# Table of minimum direct gap, volume per atom, density and formation energy for crystals that contain phosphorus

Below are the minimum direct gap, volume per atom, density and formation energy for 16 crystals that contain phosphorus. All values come from PBEsol calculations that I ran in Quantum ESPRESSO.

| crystal | structure | minimum direct gap (eV) | volume per atom (Å³) | density (g/cm³) | formation energy (eV/atom) |
|---|---|---|---|---|---|
| MgZnPI | Pmm2 | 1.976 | 27.265 | 3.8 | -0.55 |
| CaP2C | R-3m | 0.691 | 26.186 | 1.8 | 0.03 |
| BaMg2AsP | P3m1 | 1.676 | 25.507 | 3.8 | -0.95 |
| InP | wurtzite | 0.624 | 25.325 | 4.8 | -0.21 |
| Sr3PN | Pm-3m | 0.410 | 25.050 | 4.1 | -0.87 |
| Al7Sb2As2P3 | R3m | 0.644 | 23.431 | 3.4 | -0.35 |
| AlGaIn2P4 | Cm | 0.930 | 22.708 | 4.1 | -0.32 |
| AlInP2 | Pmc2_1 | 1.583 | 22.691 | 3.7 | -0.39 |
| NaCaP | P-62m | 1.279 | 22.184 | 2.3 | -0.80 |
| Ga4SbP3 | P-43m | 0.344 | 22.014 | 4.7 | -0.28 |
| SrLiP | P-62m | 1.215 | 21.698 | 3.2 | -0.99 |
| Al2Ga2AsP3 | Amm2 | 1.314 | 20.857 | 3.6 | -0.45 |
| Al5B2As5P2 | R3m | 0.301 | 19.518 | 3.6 | -0.18 |
| GaB3P4 | P-43m | 0.275 | 13.486 | 3.5 | -0.22 |
| Mg2P2O7 | C2/m | 5.638 | 10.740 | 3.1 | -2.63 |
| AlB3P2N2 | R3m | 0.946 | 9.941 | 3.1 | -0.58 |

I see a tendency for the minimum direct gap to run against the formation energy: where the formation energy is higher, the minimum direct gap is mostly smaller. I find that MgZnPI and SrLiP break the tendency. MgZnPI has the higher formation energy (-0.55 eV/atom to -0.99 eV/atom), while its minimum direct gap, 1.976 eV, is larger than that of SrLiP, 1.215 eV. Mean minimum direct gap: 3.097 eV for the 3 crystals that contain magnesium, 0.812 eV for the others.